Calculated here with PBEsol in the unnamed code: mean nearest-neighbour distance and formation energy of 7 crystals of space group I4/mmm, one row per crystal.

```
crystal,mean nearest-neighbour distance (Å),formation energy (eV/atom)
ZnIn2F4,2.2455,-1.85
Ba3Zr2O7,2.2473,-3.27
Co2Pd3Si10,2.3786,-0.41
Mn2CoNi12Pt,2.4645,-0.04
NiPt2,2.5885,-0.06
CuAu2Sb2,2.8527,0.30
SrMgInAg,3.0311,-0.21
```

The largest mean nearest-neighbour distance in the table belongs to SrMgInAg (3.0311 Å), the smallest mean nearest-neighbour distance to ZnIn2F4 (2.2455 Å). On the whole, mean nearest-neighbour distance and formation energy rise together. Where the mean nearest-neighbour distance is larger, the formation energy is mostly higher too. Compared with Mn2CoNi12Pt, SrMgInAg has a larger mean nearest-neighbour distance, 3.0311 Å against 2.4645 Å, and nevertheless a lower formation energy, -0.21 eV/atom against -0.04 eV/atom.